**A table of band gaps for crystals that contain potassium**

We calculated the band gaps for 12 crystals that contain potassium and collected the results in the table below. The method was SCAN, and the program was VASP. We did not relax the structures in this step. They had already been relaxed with PBEsol. We did not calculate the mean atomic mass. It came straight from the formula of each crystal.

```
crystal,band gap (eV),mean atomic mass (u)
K3NbO8 (I-42m),3.32,28.18
KVO2 (P4/mmm),0.00,30.51
K3MoCl6 (Fm-3m),2.42,42.59
K2TaNbO6 (Pm),2.32,44.80
K2TaNbO6 (P4/mmm),1.98,44.80
K2PtF4 (I4/mmm),0.00,49.90
K2Sr3La2O7 (Immm),2.48,52.20
KLiBi2O6 (R32),0.34,56.00
K2TaBiO6 (P4/mmm),0.00,56.41
KTlCl2 (P-3m1),4.09,78.59
K2ScTlBr6 (Fm-3m),3.18,80.70
KBi2 (cubic Laves),0.00,152.35
```

The 3 crystals that contain bismuth had a mean band gap of 0.11 eV. For the other crystals the mean was 2.20 eV. Sorting the crystals by band gap did not put the mean atomic mass in any clear order.